### Crystals of space group R3m that contain oxygen with their calculated band gaps

Listed are 10 crystals of space group R3m that contain oxygen and their band gaps. The calculations used LDA and were carried out in Quantum ESPRESSO. Unlike the other columns, the mean atomic mass needs no calculation. The formula fixes it.

```
crystal    mean atomic mass (u)  band gap (eV)
GaCuO2                     41.3           0.00
RuAsO3                     44.8           0.00
BaCaPt3O8                  68.5           0.47
CaSnO3                     41.4           1.73
ZnAlGaO4                   32.3           2.08
AlGaO3                     28.9           3.21
MgScGaO4                   29.0           3.42
TiSi3O8                    21.7           4.34
HfSi3O8                    32.6           4.45
Sc3PO7                     25.3           4.71
```

As a rule here, the mean atomic mass is lower in crystals whose band gap is larger. Not every crystal fits. HfSi3O8 has the larger band gap (4.45 eV, against 3.21 eV for AlGaO3) but the higher mean atomic mass (32.6 u, against 28.9 u). Such calculations leave open whether every one of these crystals can be made. Some of them exist only on paper.